Crystals of three elements: calculated transverse speed of sound, density and minimum optical phonon frequency

Using tblite with GFN1-xTB, we obtained the transverse speed of sound, density and minimum optical phonon frequency of 10 crystals of three elements, listed below.

| crystal | structure | transverse speed of sound (km/s) | density (g/cm³) | min. optical phonon at Γ (cm⁻¹) |
|---|---|---|---|---|
| B4PN3 | Cm | 8.489 | 3.2 | 283.5 |
| Ti2CN | P4/mmm | 4.930 | 5.3 | 225.8 |
| HfTi5N6 | P2/m | 3.829 | 7.5 | 109.6 |
| Si4GeSn | P3m1 | 2.998 | 3.5 | 42.4 |
| IrRu3O8 | C2/m | 2.878 | 8.0 | 137.6 |
| Al2In3P5 | Imm2 | 2.794 | 3.8 | 50.1 |
| Al4GaAs5 | R3m | 2.612 | 4.1 | 36.3 |
| In5AsP4 | I-4 | 2.163 | 4.8 | 58.7 |
| Ga2InAs3 | Imm2 | 2.127 | 5.4 | 37.7 |
| In4As3P | Pmm2 | 1.684 | 5.4 | 12.6 |

The transverse speed of sound and the minimum optical phonon frequency broadly rise together: where the transverse speed of sound is higher, the minimum optical phonon frequency is mostly higher. Compare Si4GeSn and In5AsP4: the transverse speed of sound is higher for Si4GeSn (2.998 km/s against 2.163 km/s), while the minimum optical phonon frequency of Si4GeSn is lower (42.4 cm⁻¹ against 58.7 cm⁻¹). The 3 crystals that contain nitrogen have a mean transverse speed of sound of 5.749 km/s, compared with 2.465 km/s for the rest.